# The minimum direct gaps of crystals of space group P4/mmm from calculation

This table holds calculated minimum direct gaps for 10 crystals of space group P4/mmm. The calculations used PBEsol and were run in CP2K 2026.2. For the structures, I used the result of a relaxation with r2SCAN done before these runs. The mean atomic mass in the table is not a result of the calculations. It follows from the formula of each crystal.

| crystal | minimum direct gap (eV) | mean atomic mass (u) |
|---|---|---|
| NaLaSn2O6 | 2.0 | 49.53 |
| BaCaTi2O6 | 2.0 | 36.91 |
| Sr2HfSnO6 | 3.0 | 56.84 |
| ZrHf2Pb3O9 | 2.3 | 80.92 |
| NaScSn2O6 | 2.2 | 40.14 |
| NaYSn2O6 | 2.2 | 44.53 |
| Ba2ZrHfO6 | 3.5 | 64.04 |
| BaHf2PbO6 | 3.7 | 79.75 |
| HfAl2PbO6 | 2.9 | 53.56 |
| Sr3Zr2HfO9 | 3.6 | 51.19 |

Crystals with a higher mean atomic mass mostly have a larger minimum direct gap as well. Against this trend, ZrHf2Pb3O9 has a minimum direct gap of 2.3 eV, which is smaller than the 3.6 eV of Sr3Zr2HfO9, although its mean atomic mass of 80.92 u is higher than the 51.19 u of Sr3Zr2HfO9. I found a further exception in NaLaSn2O6 and NaScSn2O6. The mean atomic mass of NaLaSn2O6 is higher (49.53 u versus 40.14 u for NaScSn2O6), but its minimum direct gap is smaller than that of NaScSn2O6 (2.0 eV versus 2.2 eV). ZrHf2Pb3O9 and BaHf2PbO6 have nearly the same mean atomic mass (80.92 u and 79.75 u) but clearly different values of the minimum direct gap (2.3 eV and 3.7 eV).